## Sheets that contain hafnium and their calculated minimum direct gap, effective hole mass and effective electron mass

The table below contains 7 sheets that contain hafnium, together with their minimum direct gap, effective hole mass and effective electron mass as calculated in CP2K with optB88-vdW.

```
crystal            form  minimum direct gap (eV)  hole mass (mₑ)  electron mass (mₑ)
HfSeS          3 layers                      0.8           0.195                0.34
HfPtSe2S2  single layer                      1.0           0.331                0.41
HfSe2          2 layers                      1.5           0.189                0.34
Hf2SnS6    single layer                      1.6           0.429                0.54
Hf3Se5S    single layer                      1.6           0.205                0.36
HfNCl          2 layers                      2.3           0.418                0.37
HfO2       single layer                      5.3           1.607                1.61
```

Among these crystals, the minimum direct gap of HfO2 is the largest, at 5.3 eV. That of HfSeS is the smallest, at 0.8 eV. The effective hole mass broadly follows the minimum direct gap: where the minimum direct gap is larger, the effective hole mass is mostly larger too. The tendency does not hold for every pair. For HfSe2, the minimum direct gap is larger than for HfSeS (1.5 eV and 0.8 eV), but the effective hole mass is smaller (0.189 mₑ and 0.195 mₑ).